### Calculated bulk moduli for crystals of space group P4/mmm

This table covers 12 crystals of space group P4/mmm. Their bulk moduli were calculated in SevenNet 0.13.0 at the SevenNet-0 level. The mean atomic mass column is taken from the formulas rather than computed.

```
crystal        mean atomic mass (u)  bulk modulus (GPa)
Ba4ZrHfNb2O12                    60              153.30
Ca2MgSbN                         48               69.32
BaSrNb2O6                        51              168.80
MnAl2Ir                          75              178.55
Y3InPN3                          57              113.53
Rb2Sn2O5                         54               76.09
Cs2HgPbBr6                      115               21.43
BaFeCO2                          47              113.88
Sc3GaN4                          33              225.68
InAg2Ge                         101               72.43
TiWC2                            64              342.56
Sr2ZrMnO6                        42              137.76
```

In this set, the bulk modulus is highest for TiWC2 (342.56 GPa) and lowest for Cs2HgPbBr6 (21.43 GPa). Within this set, mean atomic mass and bulk modulus appear unrelated.